Using VASP with LDA, we calculated the density and volume per atom for 15 elemental crystals. The table shows what came out.

```
crystal        density (g/cm³)  volume per atom (Å³)
Si (Pm-3n)                 3.3                  14.3
Zn (P-1)                   7.8                  13.9
Cu (Pm-3m)                 8.3                  12.7
Na (bcc)                   1.1                  33.2
Hf (hcp)                  14.2                  20.9
Ca (I4/mmm)                1.8                  37.6
Ti (P-1)                   5.0                  15.9
B (R-3m)                   2.6                   7.0
Co (Pm-3n)                 9.6                  10.2
As (P6_3/mmc)              6.8                  18.2
Pt (diamond)              14.4                  22.5
Lu (hcp)                  11.1                  26.1
S (Pm-3m)                  3.3                  16.1
Rh (bcc)                  12.5                  13.6
Mn (hcp)                   9.1                  10.1
```

The largest volume per atom belongs to Ca (37.6 Å³). The smallest volume per atom belongs to B (7.0 Å³). We see no clear link between the volume per atom and the density among these crystals. To obtain a density, we divide the mean atomic mass by the volume per atom. For a mass in u and a volume in Å³, the quotient times 1.6605 is the density in g/cm³. LDA usually gives volumes slightly smaller than measured ones, and so densities that are slightly too high.